Crystals that contain lithium, with birefringence, refractive index, formation energy and effective electron mass

The table lists birefringence, refractive index, formation energy and effective electron mass for 7 crystals that contain lithium. All values were calculated with PBEsol in the unnamed code.

| crystal | structure | birefringence, extraordinary less ordinary index | long-wavelength refractive index | formation energy (eV/atom) | electron mass (mₑ) |
|---|---|---|---|---|---|
| NaLi3C2O6 | P-3m1 | -0.1720 | 1.563 | -1.76 | 0.816 |
| NaLiCO3 | P6_3/mmc | -0.1633 | 1.532 | -1.72 | 0.739 |
| Na3LiC2O6 | P-6m2 | -0.1546 | 1.525 | -1.74 | 0.672 |
| Li2PbF6 | P321 | -0.0452 | 1.580 | -2.39 | 0.931 |
| Li2SnF6 | P321 | -0.0230 | 1.484 | -2.74 | 0.778 |
| Li2GeF6 | P321 | -0.0155 | 1.458 | -2.76 | 0.825 |
| Li2SiF6 | P321 | -0.0081 | 1.413 | -3.17 | 0.665 |

At -1.72 eV/atom, the formation energy of NaLiCO3 is the highest in the table. The lowest is that of Li2SiF6, at -3.17 eV/atom. Where the formation energy is higher, the birefringence is usually lower. Against this trend, the birefringence of NaLiCO3 (-0.1633) is higher than that of NaLi3C2O6 (-0.1720), even though the formation energy of NaLiCO3 (-1.72 eV/atom) is higher than that of NaLi3C2O6 (-1.76 eV/atom).